**Table of Fermi velocity, formation energy and density of states near the Fermi level for crystals of space group P-6m2**

The following table gives the Fermi velocity, formation energy and density of states near the Fermi level of 13 crystals of space group P-6m2. The values are results of PBEsol calculations carried out in SIESTA. The column of mean atomic mass derives from the formula alone, not from the calculations.

```
crystal  mean Fermi velocity (×10⁵ m/s)  mean atomic mass (u)  formation energy (eV/atom)  DOS within 0.2 eV of the Fermi level (states/eV per atom)
Ag3Bi                               9.2                 133.1                        0.20                                                        0.4
SrPbP                               6.4                 108.6                       -0.50                                                        0.4
CaPbP                               6.2                  92.8                       -0.36                                                        0.4
Cu2TeSe                             6.5                  83.4                        0.03                                                        0.5
TaMoC2                              3.7                  75.2                       -0.29                                                        0.5
Cu3Mo                               5.3                  71.6                        0.22                                                        0.6
TaVPC                               3.6                  68.7                        0.02                                                        0.6
TaCrN2                              2.2                  65.2                       -1.08                                                        0.6
TaVCO                               3.1                  65.0                       -0.93                                                        0.7
TaVCN                               4.6                  64.5                       -0.88                                                        0.5
Ni2SeS                              3.8                  57.1                       -0.26                                                        0.6
Li2CdGe                             8.2                  49.7                        0.15                                                        0.5
NbVC2                               4.4                  42.0                       -0.47                                                        0.5
```

The density of states near the Fermi level and the Fermi velocity broadly run against each other: crystals whose density of states near the Fermi level is higher mostly have a lower Fermi velocity. A departure from this is found for Cu3Mo and TaMoC2. Although the density of states near the Fermi level of Cu3Mo is higher (0.6 states/eV per atom versus 0.5 states/eV per atom), its Fermi velocity is higher (5.3 ×10⁵ m/s versus 3.7 ×10⁵ m/s). A further exception is Li2CdGe: its density of states near the Fermi level of 0.5 states/eV per atom is higher than the 0.4 states/eV per atom of CaPbP, yet its Fermi velocity of 8.2 ×10⁵ m/s is higher than the 6.2 ×10⁵ m/s of CaPbP.